The 13 point defects in crystals that contain tantalum in the table below were treated with PBEsol in VASP, and their calculated density of states near the Fermi level, substitution energy and distance to the site's neighbours are listed.

| crystal | crystal structure | defect | DOS within 0.4 eV of the Fermi level (states/eV per atom) | substitution energy (eV) | mean distance to neighbours (Å) |
|---|---|---|---|---|---|
| HfTaN2 | P-6m2 | P-doped, cell of 36 atoms | 0.342 | 3.9 | 2.3667 |
| TaNbC2 | R-3m | W-doped, cell of 32 atoms | 0.340 | 1.6 | 2.2048 |
| Ta2W3CN4 | P-6m2 | P-doped, cell of 40 atoms | 0.361 | 1.2 | 2.3266 |
| TaNbMoP3 | R3 | As-doped, cell of 24 atoms | 0.378 | 0.9 | 2.5443 |
| TaRu3 | Cu3Au type | Mo-doped, cell of 32 atoms | 1.056 | 0.7 | 2.6916 |
| TiTaAl6 | P4/mmm | Sn-doped, cell of 32 atoms | 0.283 | 0.5 | 2.8756 |
| TaWMo2 | Heusler | Fe-doped, cell of 32 atoms | 0.528 | 0.5 | 2.7135 |
| TiTaNb2C2 | P3m1 | Hf-doped, cell of 24 atoms | 0.638 | 0.0 | 2.2384 |
| TaWMoN3 | P3m1 | C-doped, cell of 24 atoms | 0.428 | -0.1 | 2.1681 |
| TaNbC | P3m1 | Hf-doped, cell of 27 atoms | 0.445 | -0.1 | 2.2402 |
| TaSi2 | P6_422 | Hf-doped, cell of 27 atoms | 0.287 | -0.2 | 2.7196 |
| TaAl3 | Cmmm | Hf-doped, cell of 36 atoms | 0.484 | -0.4 | 2.8786 |
| Ta3Nb3B4C2 | P-3m1 | O-doped, cell of 36 atoms | 0.278 | -2.9 | 2.3716 |

The density of states near the Fermi level gives no useful indication of the distance to the site's neighbours for the crystals listed here.

Defect energies refer to neutral defects and to atoms exchanged with the pure elements.